### Computed formation energy and density of states near the Fermi level for a set of crystals that contain zirconium

The table lists the formation energy and density of states near the Fermi level of 7 crystals that contain zirconium, calculated with PBEsol in Quantum ESPRESSO 7.5.

| crystal | formation energy (eV/atom) | DOS within 0.2 eV of the Fermi level (states/eV per atom) |
|---|---|---|
| ScZrPt4 (F-43m) | -0.89 | 0.696 |
| Zr3HfN4 (P4/mmm) | -1.97 | 0.308 |
| ZrTe (Pnma) | -0.94 | 0.410 |
| Zr2Hf3Si4N (R3m) | -0.78 | 0.442 |
| Zr2HfNb2N5 (I4mm) | -1.67 | 0.343 |
| ZrTiPd2Si4 (Pm) | -0.58 | 0.410 |
| Zr2HfCN2 (Imm2) | -1.68 | 0.278 |

There is a broad tendency for the density of states near the Fermi level and the formation energy to rise together, with some exceptions. The tendency does not hold for ScZrPt4 and ZrTiPd2Si4. Although ScZrPt4 has a higher density of states near the Fermi level (0.696 states/eV per atom, against 0.410 states/eV per atom for ZrTiPd2Si4), its formation energy of -0.89 eV/atom is lower than the -0.58 eV/atom of ZrTiPd2Si4. ZrTiPd2Si4 has the highest formation energy in the table, at -0.58 eV/atom, while Zr3HfN4 has the lowest, at -1.97 eV/atom.